**Crystals of three elements: effective hole mass and band gap**

The following table holds calculated values. It gives the effective hole mass and band gap for 11 crystals of three elements. The calculations used r2SCAN+D3(BJ) in GPAW. The mean atomic mass is fixed by the composition. It was not calculated.

\begin{tabular}{lrrrr}
\hline
crystal & structure & mean atomic mass (u) & hole mass (mₑ) & band gap (eV) \\
\hline
In2TeSe & Cm & 109.1 & 0.20 & 0.69 \\
In4Se3S & Pm & 91.0 & 0.25 & 0.91 \\
HfSeS & P2/m & 96.5 & 0.30 & 0.88 \\
HfSn4Se10 & P-3m1 & 96.2 & 0.32 & 0.84 \\
Ga7InSe8 & P3m1 & 77.2 & 0.32 & 1.28 \\
ZrHfSe4 & P2/c & 97.6 & 0.54 & 0.69 \\
ZnSnO2 & P4/nmm & 54.0 & 0.60 & 1.47 \\
HfPt2S6 & P-31m & 84.6 & 0.70 & 1.24 \\
Hf3SeS5 & R3 & 86.1 & 0.73 & 1.24 \\
W2Se3S & Pmc2\_1 & 106.1 & 0.78 & 1.08 \\
SbPO4 & P2\_1/m & 36.1 & 0.92 & 4.62 \\
\hline
\end{tabular}

Of the crystals in the table, 8 contain selenium. For these, the band gap averages 0.95 eV. For the rest, it averages 2.44 eV. As a rule, a larger band gap goes with a lower mean atomic mass in this table. Compare W2Se3S with HfSn4Se10. The band gap is larger for W2Se3S (1.08 eV against 0.84 eV). The mean atomic mass is higher for W2Se3S (106.1 u against 96.2 u). This runs against the tendency.